## Selected crystals that contain copper and their calculated volume per atom, density and c-axis product of resistivity and mean free path

This table gives calculated values of the volume per atom, density and c-axis product of resistivity and mean free path for 18 crystals that contain copper. The calculations used PBE and were carried out in VASP. The column for mean atomic mass is derived from the composition of each crystal rather than from the calculations.

```
crystal            volume per atom (Å³)  density (g/cm³)  c-axis product of resistivity and mean free path (×10⁻¹⁶ Ω m²)  mean atomic mass (u)
Hf2AlCu (P3m1)                    18.69            9.940                                                            25.6                   112
ScCu (CsCl type)                  17.36            5.191                                                             9.7                    54
CoCu (NiAs type)                  11.45            8.885                                                             8.6                    61
CoNi2Cu (P-6m2)                   11.15            8.929                                                             6.7                    60
Al4CuIr (I422)                    15.41            6.531                                                            15.6                    61
AlCuPt2 (P4/mmm)                  14.11           14.140                                                            16.5                   120
Al2CoCu (R3m)                     13.45            5.444                                                             9.2                    44
CuPd (P4/nmm)                     13.68           10.315                                                            11.9                    85
AlCuMo2 (P4/mmm)                  14.65            8.001                                                            12.8                    71
CuAgIrMo (P3m1)                   15.19           12.559                                                            16.9                   115
AlCu (P3m1)                       14.02            5.361                                                            15.0                    45
In2Cu (CdI2 type)                 21.39            7.587                                                            11.8                    98
Ga2Cu2Pt (R3m)                    14.58           10.518                                                            18.2                    92
NiCu2Ag (P4/mmm)                  13.12            9.292                                                             8.7                    73
NiCuPt2 (P-6m2)                   13.86           15.351                                                            12.3                   128
CaCuSe2 (P4/mmm)                  23.50            4.620                                                           711.0                    65
Co2CuAg (P-6m2)                   13.11            9.162                                                            13.8                    72
CuPd (CsCl type)                  13.70           10.301                                                             9.8                    85
```

In general, the c-axis product of resistivity and mean free path tends to be larger where the volume per atom is larger. A counterexample is provided by In2Cu and AlCuPt2. With a volume per atom of 21.39 Å³, In2Cu exceeds the 14.11 Å³ of AlCuPt2 in this respect, yet its c-axis product of resistivity and mean free path is smaller: 11.8 ×10⁻¹⁶ Ω m², as opposed to 16.5 ×10⁻¹⁶ Ω m² for AlCuPt2. The c-axis product of resistivity and mean free path ranges from 6.7 ×10⁻¹⁶ Ω m² for CoNi2Cu to 711.0 ×10⁻¹⁶ Ω m² for CaCuSe2.